Calculated defect formation energy, outward shift of the neighbours and maximum shift of a host atom for point defects in crystals that contain tin

The defect formation energy, outward shift of the neighbours and maximum shift of a host atom shown here for 14 point defects in crystals that contain tin come from MACE-MPA-0 calculations run in MACE.

| crystal | crystal structure | defect | defect formation energy (eV) | mean outward shift of neighbours (Å) | max. shift of a host atom (Å) |
|---|---|---|---|---|---|
| Si4Ge3Sn | Pmm2 | Ge vacancy (site 1 of 2), cell of 31 atoms | 1.2 | −0.6 | 2.321 |
| Si7Sn | P-43m | Sn vacancy, cell of 31 atoms | 1.9 | −0.4 | 0.429 |
| SiGe2SnO8 | C2/m | O vacancy (next to 2 Ge and 1 Sn), cell of 35 atoms | 4.4 | −0.1 | 0.626 |
| Ge3Sn | P6_3mc | Ge-on-Sn antisite, cell of 32 atoms | −0.1 | −0.1 | 0.132 |
| AuSn | NiAs type | Au vacancy, cell of 31 atoms | 0.5 | −0.1 | 0.202 |
| Zr5CuSn3 | P6_3/mcm | Sn vacancy, cell of 35 atoms | 3.6 | 0.0 | 0.206 |
| CuPd2Sn | P4/mmm | Sn vacancy, cell of 31 atoms | 1.7 | 0.0 | 0.068 |
| LiMgPtSn | F-43m | Mg-on-Sn antisite, cell of 32 atoms | 0.1 | 0.0 | 0.050 |
| CaSn2Pb | P2/m | Sn vacancy (site 1 of 4), cell of 23 atoms | 0.7 | 0.0 | 0.071 |
| Mg14SnSb | Amm2 | Sb-on-Mg antisite (site 4 of 7), cell of 32 atoms | −0.5 | 0.0 | 0.051 |
| CdSnO3 | C2/m | Cd vacancy, cell of 29 atoms | 4.2 | 0.1 | 0.566 |
| Si4Ge3Sn3 | R3m | Sn-on-Ge antisite (next to 1 Si and 3 Sn), cell of 30 atoms | 0.4 | 0.1 | 0.176 |
| Pt2Sn3 | P6_3/mmc | Sn vacancy (6-fold site), cell of 29 atoms | 0.5 | 0.2 | 0.261 |
| Ge3Sn3N8 | P-6 | Ge vacancy, cell of 27 atoms | 6.3 | 0.5 | 1.180 |

Where the defect formation energy is higher, the maximum shift of a host atom tends to be larger too. Not every pair follows this. For the Sn vacancy in CuPd2Sn, the defect formation energy is higher than for the Au vacancy in AuSn (1.7 eV against 0.5 eV), but the maximum shift of a host atom is smaller (0.068 Å against 0.202 Å). Averaged over the 5 crystals that contain germanium, the maximum shift of a host atom is 0.887 Å. For the rest it is 0.212 Å. Maximum shift of a host atom ranges from 0.050 Å for the Mg-on-Sn antisite in LiMgPtSn to 2.321 Å for the Ge vacancy in Si4Ge3Sn.

Neutral defects are assumed throughout, and the energies are for exchange of atoms with the pure elements.